# Films with (001) faces that contain carbon: density of states near the Fermi level and work function

Calculated with PBE in SIESTA, the density of states near the Fermi level and work function of 9 films with (001) faces that contain carbon are collected in the table below.

```json
[
  {"crystal": "VC(001)", "crystal structure": "rock salt", "film": "10.4 Å", "DOS within 0.2 eV of the Fermi level (states/eV per atom)": 0.580, "work function (eV)": 4.2},
  {"crystal": "HfTa2C3(001)", "crystal structure": "Immm", "film": "14.4 Å", "DOS within 0.2 eV of the Fermi level (states/eV per atom)": 0.288, "work function (eV)": 3.9},
  {"crystal": "ZrC(001)", "crystal structure": "rock salt", "film": "11.8 Å", "DOS within 0.2 eV of the Fermi level (states/eV per atom)": 0.172, "work function (eV)": 3.8},
  {"crystal": "TaNb2C3(001)", "crystal structure": "Immm", "film": "14.3 Å", "DOS within 0.2 eV of the Fermi level (states/eV per atom)": 0.397, "work function (eV)": 3.6},
  {"crystal": "TaC(001)", "crystal structure": "rock salt", "film": "9.0 Å", "DOS within 0.2 eV of the Fermi level (states/eV per atom)": 0.299, "work function (eV)": 3.3},
  {"crystal": "NbC(001)", "crystal structure": "rock salt", "film": "4.5 Å", "DOS within 0.2 eV of the Fermi level (states/eV per atom)": 0.334, "work function (eV)": 3.3},
  {"crystal": "ZrHf2C3(001)", "crystal structure": "Immm", "film": "9.9 Å", "DOS within 0.2 eV of the Fermi level (states/eV per atom)": 0.323, "work function (eV)": 3.1},
  {"crystal": "Sr2AuC(001)", "crystal structure": "Cmcm", "film": "12.5 Å", "DOS within 0.2 eV of the Fermi level (states/eV per atom)": 1.050, "work function (eV)": 2.2},
  {"crystal": "Hf3CN2(001)", "crystal structure": "I4/mmm", "film": "6.9 Å", "DOS within 0.2 eV of the Fermi level (states/eV per atom)": 0.233, "work function (eV)": 2.1}
]
```

Among these crystals, VC(001) has the largest work function, at 4.2 eV, while Hf3CN2(001) has the smallest, at 2.1 eV. For these crystals, knowing the work function says little about the density of states near the Fermi level.